**Work function, density of states near the Fermi level and net spin moment per atom in films that contain cobalt**

For 9 films that contain cobalt, the table gives the work function, density of states near the Fermi level and net spin moment per atom as calculated with PBE in SIESTA 5.4.2. The structures come from an earlier relaxation with PBEsol.

```json
[
  {"crystal": "MnFeCo2(010)", "crystal structure": "Imm2", "film": "4.0 Å", "work function (eV)": 4.3, "DOS within 0.2 eV of the Fermi level (states/eV per atom)": 0.907, "net moment per atom (μB)": 2.5},
  {"crystal": "FeCo(001)", "crystal structure": "Imma", "film": "15.9 Å", "work function (eV)": 4.7, "DOS within 0.2 eV of the Fermi level (states/eV per atom)": 0.715, "net moment per atom (μB)": 2.2},
  {"crystal": "Fe2CoPd(110)", "crystal structure": "P4/mmm", "film": "7.6 Å", "work function (eV)": 4.4, "DOS within 0.2 eV of the Fermi level (states/eV per atom)": 0.842, "net moment per atom (μB)": 2.0},
  {"crystal": "FeCoNi(110)", "crystal structure": "I4mm", "film": "8.7 Å", "work function (eV)": 4.3, "DOS within 0.2 eV of the Fermi level (states/eV per atom)": 1.090, "net moment per atom (μB)": 1.7},
  {"crystal": "CoRh(10-11)", "crystal structure": "R-3m", "film": "4.5 Å", "work function (eV)": 4.6, "DOS within 0.2 eV of the Fermi level (states/eV per atom)": 1.290, "net moment per atom (μB)": 1.2},
  {"crystal": "Co2PtIr(100)", "crystal structure": "I-4m2", "film": "3.7 Å", "work function (eV)": 4.7, "DOS within 0.2 eV of the Fermi level (states/eV per atom)": 1.543, "net moment per atom (μB)": 1.2},
  {"crystal": "CoAg(11-20)", "crystal structure": "WC type", "film": "6.7 Å", "work function (eV)": 4.1, "DOS within 0.2 eV of the Fermi level (states/eV per atom)": 1.132, "net moment per atom (μB)": 0.9},
  {"crystal": "CoNiCu(110)", "crystal structure": "I4mm", "film": "7.0 Å", "work function (eV)": 4.5, "DOS within 0.2 eV of the Fermi level (states/eV per atom)": 1.062, "net moment per atom (μB)": 0.8},
  {"crystal": "CoRu3(100)", "crystal structure": "Imm2", "film": "4.0 Å", "work function (eV)": 4.1, "DOS within 0.2 eV of the Fermi level (states/eV per atom)": 1.385, "net moment per atom (μB)": 0.5}
]
```

The net spin moment per atom is largest for MnFeCo2(010) and smallest for CoRu3(100): 2.5 μB against 0.5 μB. Crystals with a higher density of states near the Fermi level mostly have a smaller net spin moment per atom. CoRh(10-11) and CoNiCu(110) break the tendency. The density of states near the Fermi level is higher for CoRh(10-11) (1.290 states/eV per atom, against 1.062 states/eV per atom), while the net spin moment per atom is larger for CoRh(10-11) (1.2 μB, against 0.8 μB). Splitting the table, we find a mean net spin moment per atom of 2.1 μB among the 4 crystals that contain iron and 0.9 μB among the remaining ones.